The table below lists maximum atomic spin moment, density of states near the Fermi level and degree of spin polarisation near the Fermi level for 6 crystals that contain silver, all calculated with revPBE in SIESTA 5.4.2. All structures were first relaxed with PBEsol.

```
crystal	max. spin moment of an atom (μB)	DOS within 0.2 eV of the Fermi level (states/eV per atom)	degree of spin polarisation (%)
Co3Ag3Sn2 (P4mm)	1.67	1.1	66.8
CoCuAgMo (F-43m)	0.91	1.0	61.6
CoAgAu2 (C2/m)	1.81	0.9	70.5
CoCuAg2 (P2/m)	1.67	0.9	68.5
CoAg2 (CdI2 type)	1.76	0.8	67.5
CoCu3Ag (Imm2)	1.61	0.8	66.8
```

In this set the maximum atomic spin moment is largest for CoAgAu2 (1.81 μB) and smallest for CoCuAgMo (0.91 μB). In most cases, a crystal whose maximum atomic spin moment is larger also has a higher degree of spin polarisation near the Fermi level. Compared with CoCuAg2, CoAg2 has a larger maximum atomic spin moment, 1.76 μB against 1.67 μB. Even so, its degree of spin polarisation near the Fermi level of 67.5 % is lower than that of CoCuAg2, 68.5 %.